Below are 11 silver-doped crystals. For each, the table gives change in volume per atom and maximum atomic spin moment, calculated with PBE in the unnamed plane-wave code.

```
crystal    crystal structure                      defect  change in volume (%)  max. spin moment of an atom (μB)
GeFe2O4               spinel  Ag-doped, cell of 28 atoms                  3.86                             3.537
Si2GeO6                   C2  Ag-doped, cell of 36 atoms                  3.17                             0.171
Al2CoNi              Heusler  Ag-doped, cell of 32 atoms                  2.31                             0.586
FeNi4                   I4/m  Ag-doped, cell of 30 atoms                  2.11                             2.829
Mg2Zn3O5                R-3m  Ag-doped, cell of 40 atoms                  1.85                             0.347
Mg3Zn5O8                  Cm  Ag-doped, cell of 32 atoms                  1.84                             0.268
MgZnO2                  P3m1  Ag-doped, cell of 36 atoms                  1.70                             0.261
Mg2SiO4               spinel  Ag-doped, cell of 56 atoms                  1.63                             0.382
HfZn2SnO6                 R3  Ag-doped, cell of 40 atoms                  1.01                             0.365
FeNi6Pt               P4/mmm  Ag-doped, cell of 32 atoms                  0.34                             2.894
MnAu2                 I4/mmm  Ag-doped, cell of 27 atoms                 −0.02                             3.882
```

Compare the two ends. Ag-doped MnAu2 shows the largest maximum atomic spin moment, 3.882 μB. Ag-doped Si2GeO6 shows the smallest maximum atomic spin moment, 0.171 μB. Compare change in volume per atom with maximum atomic spin moment. No clear pattern emerges in this table. A mean maximum atomic spin moment of 3.087 μB holds for the 3 crystals that contain iron. The remaining crystals average 0.783 μB.